The table lists maximum gap near the Fermi level and distance to the site's neighbours for 14 gallium-doped crystals, all calculated with PBEsol in VASP.

```
crystal     crystal structure                      defect  max. gap near the Fermi level (eV)  mean distance to neighbours (Å)
Ni2SiO4                spinel  Ga-doped, cell of 28 atoms                                0.38                           1.8694
MgZnSnSe4                 I-4  Ga-doped, cell of 35 atoms                                0.85                           2.4341
ZnSiN2                    R3m  Ga-doped, cell of 28 atoms                                0.88                           1.8413
Si5PbC6                    Cm  Ga-doped, cell of 24 atoms                                0.93                           2.0323
Zn2Cd2SeS3                 Cm  Ga-doped, cell of 32 atoms                                0.99                           2.4220
ZnIn4CdO8               F-43m  Ga-doped, cell of 28 atoms                                1.09                           2.0411
PbTiO3                   P4mm  Ga-doped, cell of 30 atoms                                1.11                           2.5514
TlPbI3                   Cmcm  Ga-doped, cell of 30 atoms                                1.16                           2.9846
MgZnSe2                  P3m1  Ga-doped, cell of 36 atoms                                1.23                           2.5757
MgZnO2                   Amm2  Ga-doped, cell of 24 atoms                                1.32                           2.0733
Si2GeSn3N8                 Pm  Ga-doped, cell of 28 atoms                                1.51                           1.9091
Si5SnC6                    R3  Ga-doped, cell of 48 atoms                                2.21                           2.0165
GeO2                 I4_1/amd  Ga-doped, cell of 30 atoms                                2.43                           1.9548
MgO                  wurtzite  Ga-doped, cell of 36 atoms                                3.07                           1.9125
```

Looking at the distance to the site's neighbours alone, the range runs from 1.8413 Å for Ga-doped ZnSiN2 to 2.9846 Å for Ga-doped TlPbI3. The maximum gap near the Fermi level does not follow the distance to the site's neighbours in any clear way across these crystals.